Single layers: density of states near the Fermi level and work function

This table lists density of states near the Fermi level and work function for 13 single layers. All values were calculated with LDA in SIESTA. The crystal structures were relaxed with PBE before these calculations.

| crystal | DOS within 0.2 eV of the Fermi level (states/eV per atom) | work function (eV) |
|---|---|---|
| ZrWS4 | 0.611 | 6.35 |
| VWS4 | 0.498 | 6.20 |
| WSnS4 | 0.357 | 6.18 |
| HfVS4 | 0.530 | 5.94 |
| ZrVS4 | 0.596 | 5.92 |
| TiVS4 | 0.614 | 5.79 |
| ZrTaMo2Se8 | 0.696 | 5.76 |
| TiTaMo2Se8 | 0.667 | 5.75 |
| TaNbMo2Se8 | 0.607 | 5.73 |
| TaWMo2Se8 | 0.472 | 5.63 |
| ZnCu2O3 | 0.354 | 5.11 |
| ReWS4 | 0.534 | 4.66 |
| ReMoSe4 | 0.480 | 4.60 |

The work function ranges from 4.60 eV for ReMoSe4 to 6.35 eV for ZrWS4. The work functions and the densities of states near the Fermi level in this table are not clearly related. VWS4 and WSnS4 are close in work function (6.20 eV and 6.18 eV). They are far apart in density of states near the Fermi level (0.498 states/eV per atom and 0.357 states/eV per atom).